Calculated mean nearest-neighbour distance, ionisation energy and band gap of sheets that contain tungsten

The table lists the mean nearest-neighbour distance, ionisation energy and band gap of 12 sheets that contain tungsten, calculated with LDA in GPAW.

\begin{tabular}{lrrrr}
\hline
crystal & form & mean nearest-neighbour distance (Å) & ionisation energy (eV) & band gap (eV) \\
\hline
W3MoSe2S6 & single layer & 2.40 & 5.83 & 1.817 \\
WMo3Se2S6 & single layer & 2.39 & 5.93 & 1.793 \\
WMoSeS3 & single layer & 2.40 & 5.88 & 1.778 \\
NbReW2S8 & single layer & 2.38 & 6.06 & 1.756 \\
WMoSe3S & single layer & 2.44 & 5.58 & 1.676 \\
Cu2WS4 & single layer & 2.23 & 5.88 & 1.614 \\
WO2 & single layer & 2.01 & 6.54 & 1.413 \\
WSe2 & turned 180°, Se over W & 2.51 & 5.20 & 1.268 \\
W3MoTe8 & single layer & 2.68 & 5.02 & 1.236 \\
WMo3Te8 & single layer & 2.68 & 5.11 & 1.219 \\
WS2 & 4 layers & 2.38 & 5.31 & 0.998 \\
WTeSe & 4 layers & 2.57 & 4.33 & 0.606 \\
\hline
\end{tabular}

Where the mean nearest-neighbour distance is larger, the ionisation energy is usually lower. The tendency does not hold for WMoSeS3 and WS2. With 2.40 Å against 2.38 Å, WMoSeS3 leads in mean nearest-neighbour distance, while its ionisation energy of 5.88 eV is higher than the 5.31 eV of WS2.